The following table gives calculated electron affinity and band gap for 7 sheets that contain selenium. The calculations used PBE0@PBE as implemented in GPAW 26.7.0. The calculations start from structures that had already been relaxed with PBE+D3(BJ).

| crystal | form | electron affinity (eV) | band gap (eV) |
|---|---|---|---|
| Sb2Se3 | turned 180°, Se over a deeper Se | 4.5 | 0.9 |
| Bi2TeSe2 | 2 layers | 4.4 | 1.7 |
| As2Se3 | single layer | 3.9 | 1.9 |
| SnSe2 | 3 layers | 4.8 | 1.9 |
| MoSe2 | 5 layers | 3.5 | 1.9 |
| Ga3TeSe2 | single layer | 3.2 | 3.2 |
| Ga2SeS | single layer | 3.1 | 3.8 |

SnSe2 shows the largest electron affinity in the table (4.8 eV), while Ga2SeS shows the smallest electron affinity (3.1 eV). In most pairs of crystals, the one whose electron affinity is larger has the smaller band gap. One departure from the trend concerns SnSe2 and Bi2TeSe2. The electron affinity is 4.8 eV for SnSe2 and 4.4 eV for Bi2TeSe2, while the band gap is 1.9 eV and 1.7 eV respectively, so the band gap of SnSe2 is larger.